Computed formation energies of crystals that contain antimony

For 10 crystals that contain antimony, the table gives the formation energies, as calculated with PBEsol in VASP. The mean atomic mass is not a calculated result. It follows from the formula.

```
crystal      structure  formation energy (eV/atom)  mean atomic mass (u)
AlGaSb4As6        P3m1                       0.055                 86.11
AuSb4             C2/c                       0.048                136.80
Mn2PtRuSb2      Pmn2_1                       0.014                108.26
GaIn3Sb3As        Pmm2                      -0.086                106.80
AlGa5Sb4As2         Cm                      -0.168                 84.37
AlGaSbAs            Pm                      -0.203                 73.35
Cu2AgSbS4        I-42m                      -0.207                 60.62
CoSb2           P2_1/c                      -0.233                100.82
Ga4SbAsP2           Pm                      -0.254                 67.19
CsKAgSbCl6    P4_2/mmc                      -1.268                 61.43
```

The mean atomic mass tends to be higher where the formation energy is higher. This does not hold for AlGaSb4As6 and Mn2PtRuSb2. The formation energy of AlGaSb4As6, 0.055 eV/atom, exceeds the 0.014 eV/atom of Mn2PtRuSb2, but the mean atomic mass of AlGaSb4As6 is lower: 86.11 u against 108.26 u. AlGaSb4As6 has the highest formation energy in the table, 0.055 eV/atom, and CsKAgSbCl6 the lowest, -1.268 eV/atom.